# Films that contain silicon: work function and density of states near the Fermi level

Below you'll find the work function and density of states near the Fermi level of 10 films that contain silicon. Everything was calculated in VASP at the optB86b-vdW level. For the structures, we started from ones relaxed with PBE.

```
crystal          crystal structure                    film  work function (eV)  DOS within 0.2 eV of the Fermi level (states/eV per atom)
Ni2SiGe(010)                P2_1/m                   5.1 Å                 4.7                                                       0.54
CaSiGe(11-20)                  R3m                  11.8 Å                 3.3                                                       0.22
CuIr3Si2(100)                    –  8 Å, Cu at the surface                 5.1                                                       0.64
TiTaSi2(11-20)                R-3m                   5.4 Å                 4.6                                                       0.96
NiSi(001)                    P2_13                   6.8 Å                 4.8                                                       0.39
IrSi(100)                        –  8 Å, Si at the surface                 5.2                                                       0.65
CoSi2(111)                fluorite                   9.3 Å                 5.3                                                       0.69
Li2ZnSi3(11-20)               P3m1                   6.1 Å                 4.5                                                       0.37
HfCo2Si2(100)               I4/mmm                   9.3 Å                 4.7                                                       0.90
TiTaSiGe(010)                   Cm                   3.6 Å                 4.2                                                       1.06
```

Of all the crystals listed, CoSi2(111) comes out with the largest work function, 5.3 eV, while CaSiGe(11-20) has the smallest, 3.3 eV. Between density of states near the Fermi level and work function there's no clear relation in this table. If you split off the 3 crystals that contain germanium, their average work function is 4.1 eV, compared with 4.9 eV for the others.